Calculations with GLLB-SC in GPAW give the effective hole mass and minimum direct gap for the 13 crystals of three elements in the table below. We did not relax the structures with the same method: that step had already been done with PBEsol. The mean atomic mass is not a result of the calculations. It follows directly from the formula of each crystal.

| crystal | mean atomic mass (u) | hole mass (mₑ) | minimum direct gap (eV) |
|---|---|---|---|
| TiGe3O8 (Immm) | 33 | 1.8 | 3.861 |
| Ge3SnO8 (Immm) | 39 | 1.7 | 3.080 |
| Al2InP3 (Imm2) | 44 | 0.4 | 2.797 |
| TiPdSn (half-Heusler) | 91 | 0.7 | 1.401 |
| MgHgSe2 (P-4m2) | 96 | 0.3 | 1.596 |
| Si4GeC5 (I-4) | 25 | 0.5 | 3.201 |
| Al2GaAs3 (Imm2) | 58 | 0.2 | 2.563 |
| K2PtI6 (P4/mnc) | 115 | 0.6 | 1.352 |
| GaAlN2 (Cm) | 31 | 0.7 | 4.656 |
| Zn3P2O8 (P2_1/c) | 30 | 2.4 | 6.528 |
| Sr2PCl (R-3m) | 60 | 1.0 | 3.364 |
| TaAsO4 (Cmmm) | 53 | 1.8 | 2.186 |
| Ga3AlAs4 (I-42m) | 67 | 0.2 | 1.532 |

The minimum direct gap ranges from 1.352 eV for K2PtI6 up to 6.528 eV for Zn3P2O8. On the whole, the minimum direct gap is smaller where the mean atomic mass is higher, although this is a tendency and not a strict rule. Sr2PCl and Al2InP3 go against the tendency. Although the mean atomic mass of Sr2PCl is higher (60 u versus 44 u), its minimum direct gap is larger than that of Al2InP3 (3.364 eV versus 2.797 eV). The mean minimum direct gap is 4.230 eV for the 3 crystals that contain phosphorus and 2.543 eV for all the others.